Entries: 11 films that contain vanadium. For each, minimum direct gap and ionisation energy as calculated with PBE (CP2K 2026.2). Crystal structures were relaxed with PBEsol before these calculations.

\begin{tabular}{lrrrr}
\hline
crystal & crystal structure & film & minimum direct gap (eV) & ionisation energy (eV) \\
\hline
CaV2O6(110) & C2/m & 3.4 Å & 2.7 & 7.130 \\
VSbTe4(100) & Pmn2\_1 & 3.6 Å & 0.6 & 4.931 \\
Ca2VN3(001) & C2/c & 5.7 Å & 1.6 & 4.308 \\
TaVCdO6(010) & Cm & 5.5 Å & 2.0 & 7.263 \\
BiVO4(100) & P4/nbm & 11.2 Å & 1.7 & 7.159 \\
VGaC2(11-20) & P6\_3mc & 8.2 Å & 0.6 & 4.425 \\
LaYV2O8(100) & I-4m2 & 7.3 Å & 3.3 & 7.148 \\
V2Cd2O7(110) & C2/m & 10.9 Å & 2.8 & 7.195 \\
Na3VO4(100) & I-42m & 7.5 Å & 2.0 & 5.455 \\
VAlC2(11-20) & R3m & 9.8 Å & 0.9 & 4.614 \\
V2O5(010) & Pmmn & 11.6 Å & 1.7 & 6.614 \\
\hline
\end{tabular}

The 7 crystals that contain oxygen average 2.3 eV in minimum direct gap. The others average 0.9 eV. In most rows a larger minimum direct gap goes with a higher ionisation energy. Exception: LaYV2O8(100) has the larger minimum direct gap (3.3 eV vs 2.0 eV for TaVCdO6(010)), but its ionisation energy is lower (7.148 eV vs 7.263 eV).